Using SIESTA 5.4.2 with LDA, we computed the density of states near the Fermi level and work function of 8 films with (11-20) faces that contain tellurium. The table gives the values. We did not relax the structures again. They had been relaxed earlier with PBEsol.

```json
[
  {"crystal": "K2Sn2TeC(11-20)", "crystal structure": "P3m1", "film": "5.7 Å", "DOS within 0.2 eV of the Fermi level (states/eV per atom)": 0.235, "work function (eV)": 1.892},
  {"crystal": "AuGe2SbTe5(11-20)", "crystal structure": "P3m1", "film": "8.5 Å", "DOS within 0.2 eV of the Fermi level (states/eV per atom)": 0.374, "work function (eV)": 4.786},
  {"crystal": "NiTeSe(11-20)", "crystal structure": "P3m1", "film": "9.2 Å", "DOS within 0.2 eV of the Fermi level (states/eV per atom)": 0.526, "work function (eV)": 5.003},
  {"crystal": "PdPtTe2(11-20)", "crystal structure": "R3m", "film": "6.0 Å", "DOS within 0.2 eV of the Fermi level (states/eV per atom)": 0.549, "work function (eV)": 5.087},
  {"crystal": "PdTe(11-20)", "crystal structure": "–", "film": "10 Å, Pd at the surface", "DOS within 0.2 eV of the Fermi level (states/eV per atom)": 0.581, "work function (eV)": 4.808},
  {"crystal": "PtTeS(11-20)", "crystal structure": "P3m1", "film": "7.7 Å", "DOS within 0.2 eV of the Fermi level (states/eV per atom)": 0.712, "work function (eV)": 5.312},
  {"crystal": "Fe2Pd3Te5(11-20)", "crystal structure": "–", "film": "10 Å, Fe at the surface", "DOS within 0.2 eV of the Fermi level (states/eV per atom)": 0.818, "work function (eV)": 4.617},
  {"crystal": "CrFeTe2(11-20)", "crystal structure": "P-3m1", "film": "6.0 Å", "DOS within 0.2 eV of the Fermi level (states/eV per atom)": 1.031, "work function (eV)": 4.441}
]
```

CrFeTe2(11-20) came out with the highest density of states near the Fermi level, 1.031 states/eV per atom, while K2Sn2TeC(11-20) had the lowest density of states near the Fermi level, 0.235 states/eV per atom. Sorting the crystals by work function did not bring the density of states near the Fermi level into any clear order.